In this section we compare 8 crystals of three elements. With r2SCAN in VASP, we calculate their mean nearest-neighbour distances, which the table lists. The formula of each crystal fixes its mean atomic mass, so this column is not a result of the calculations.

| crystal | mean nearest-neighbour distance (Å) | mean atomic mass (u) |
|---|---|---|
| Al3PN2 (Imm2) | 1.972 | 23 |
| NaLiCl2 (P4/mmm) | 2.693 | 25 |
| Al6CoAg (P-6m2) | 2.469 | 41 |
| Zr7N4O8 (P-1) | 2.101 | 43 |
| LiBiS2 (P4/mmm) | 2.712 | 70 |
| Mn6PtIr (P-6m2) | 2.404 | 90 |
| Sn5Te2S3 (I4/mmm) | 2.887 | 94 |
| Hg3Se2S (P-3m1) | 2.827 | 132 |

- Sn5Te2S3 has the largest mean nearest-neighbour distance in the table (2.887 Å), and Al3PN2 has the smallest mean nearest-neighbour distance (1.972 Å).
- As a rule, the table shows a larger mean nearest-neighbour distance for crystals whose mean atomic mass is higher.
- The trend breaks for Zr7N4O8 and NaLiCl2. Although the mean atomic mass of Zr7N4O8 is higher (43 u, compared with 25 u for NaLiCl2), the mean nearest-neighbour distance of Zr7N4O8 is smaller (2.101 Å, compared with 2.693 Å).